## A table of density, mean nearest-neighbour distance, band gap and formation energy for crystals of space group Cmmm that contain silicon

Below are the density, mean nearest-neighbour distance, band gap and formation energy of 6 crystals of space group Cmmm that contain silicon. All values were calculated with PBEsol in Quantum ESPRESSO 7.5.

```json
[
  {"crystal": "TiSiGe2O8", "density (g/cm³)": 5.2, "mean nearest-neighbour distance (Å)": 1.837, "band gap (eV)": 1.72, "formation energy (eV/atom)": -2.319},
  {"crystal": "HfSiGe2O8", "density (g/cm³)": 6.8, "mean nearest-neighbour distance (Å)": 1.862, "band gap (eV)": 2.31, "formation energy (eV/atom)": -2.379},
  {"crystal": "Ti5V3Si8", "density (g/cm³)": 4.7, "mean nearest-neighbour distance (Å)": 2.526, "band gap (eV)": 0.00, "formation energy (eV/atom)": -0.519},
  {"crystal": "ZrSiGe2O8", "density (g/cm³)": 5.5, "mean nearest-neighbour distance (Å)": 1.864, "band gap (eV)": 2.17, "formation energy (eV/atom)": -2.336},
  {"crystal": "SrCaCu4Si4", "density (g/cm³)": 5.0, "mean nearest-neighbour distance (Å)": 2.530, "band gap (eV)": 0.00, "formation energy (eV/atom)": -0.426},
  {"crystal": "YNiSi3", "density (g/cm³)": 4.8, "mean nearest-neighbour distance (Å)": 2.386, "band gap (eV)": 0.00, "formation energy (eV/atom)": -0.772}
]
```

The band gap increases at every step in the series TiSiGe2O8 1.72 eV, ZrSiGe2O8 2.17 eV, HfSiGe2O8 2.31 eV, where one element is replaced by the next one down its group. The density and the band gap tend to rise together: a higher density usually goes with a larger band gap.